**Results for films with (001) faces that contain oxygen: electron affinity, minimum direct gap and ionisation energy**

This table summarises the electron affinity, minimum direct gap and ionisation energy of 16 films with (001) faces that contain oxygen. Each value comes from a PBEsol calculation run in GPAW 26.7.0. These calculations start from structures that had already been relaxed with r2SCAN.

```
crystal,crystal structure,film,electron affinity (eV),minimum direct gap (eV),ionisation energy (eV)
NaReO4(001),I4_1/a,8.7 Å,4.6,3.5,8.08
CaSO4(001),Cmcm,10.5 Å,1.5,6.1,7.01
AgReO4(001),I4_1/a,5.7 Å,5.3,2.0,7.06
MgSiO3(001),C2/c,4.9 Å,2.4,3.3,5.71
ZnWO4(001),P2/c,12.3 Å,5.2,2.8,7.72
SiO2(001),P4_12_12,7.1 Å,3.8,4.0,7.80
TaNO(001),C2/m,19.2 Å,4.6,1.8,6.19
PbO2(001),rutile,3.4 Å,6.3,1.3,7.58
SiGeO4(001),P2/c,9.3 Å,3.9,3.3,7.18
HfO2(001),Pbca,5.0 Å,4.3,3.2,7.44
MgZnO2(001),–,"8 Å, Zn at the surface",3.7,2.7,5.02
HfSnO4(001),P2_1/m,13.6 Å,4.7,2.1,6.80
MgO(001),–,"8 Å, Mg at the surface",1.6,3.8,5.38
Ag2CO3(001),P2_1/m,9.8 Å,5.1,1.2,6.18
GeO2(001),P4_12_12,5.4 Å,5.4,2.4,7.75
BaGeO3(001),P2_12_12_1,12.8 Å,1.7,3.5,5.14
```

At 6.3 eV, the electron affinity of PbO2(001) is the largest in the set. At the other end, CaSO4(001) has an electron affinity of 1.5 eV. The minimum direct gap and the electron affinity broadly move in opposite directions: crystals with a larger minimum direct gap mostly show a smaller electron affinity. For NaReO4(001) and MgZnO2(001) the pattern is reversed: NaReO4(001) has the larger minimum direct gap (3.5 eV vs 2.7 eV) but the larger electron affinity (4.6 eV vs 3.7 eV). The mean electron affinity is 2.6 eV among the 3 crystals that contain magnesium and 4.3 eV among the rest.